Calculated minimum optical phonon frequency, Debye temperature and mean nearest-neighbour distance of crystals of four elements

For 10 crystals of four elements we compute the minimum optical phonon frequency, Debye temperature and mean nearest-neighbour distance with PET-MAD-S 1.6 in UPET 0.3.1. The table gives the values.

<table>
<tr><th>crystal</th><th>min. optical phonon at Γ (cm⁻¹)</th><th>elastic Debye temperature (K)</th><th>mean nearest-neighbour distance (Å)</th></tr>
<tr><td>AlGaSbN (Pmm2)</td><td>94.03</td><td>334.3</td><td>2.132</td></tr>
<tr><td>Ti4AlSbC2 (P-6m2)</td><td>88.33</td><td>575.0</td><td>2.321</td></tr>
<tr><td>ZrHf2PC (R3m)</td><td>84.96</td><td>377.9</td><td>2.407</td></tr>
<tr><td>Sc4Zn2CuIr (R-3m)</td><td>75.79</td><td>333.4</td><td>2.811</td></tr>
<tr><td>In2Cu2SeS3 (C2)</td><td>60.62</td><td>257.1</td><td>2.364</td></tr>
<tr><td>LaSc2S4Cl (P4/mmm)</td><td>57.68</td><td>264.0</td><td>2.558</td></tr>
<tr><td>ZnGa4CdSe8 (C2)</td><td>43.34</td><td>241.7</td><td>2.420</td></tr>
<tr><td>SrAl2GaSi (P-3m1)</td><td>35.78</td><td>300.3</td><td>2.689</td></tr>
<tr><td>ZnCdHgSe3 (P3m1)</td><td>23.81</td><td>186.8</td><td>2.560</td></tr>
<tr><td>Cd3PtTeSe3 (P4/mmm)</td><td>-53.17</td><td>216.0</td><td>2.816</td></tr>
</table>

- Sorting by minimum optical phonon frequency, we find that the Debye temperature mostly rises along with it.
- A comparison of In2Cu2SeS3 and SrAl2GaSi runs against this tendency. In2Cu2SeS3 has the higher minimum optical phonon frequency of the two (60.62 cm⁻¹ against 35.78 cm⁻¹), while its Debye temperature (257.1 K) is lower than that of SrAl2GaSi (300.3 K).
- For the 4 crystals that contain selenium, the mean Debye temperature is 225.4 K, compared with 364.1 K for the rest.
- Ti4AlSbC2 gives the highest Debye temperature, 575.0 K. At the other end, ZnCdHgSe3 gives 186.8 K.

The table reports phonon frequencies, and negative values in it denote imaginary frequencies. These indicate that the crystal is not stable in the structure we compute.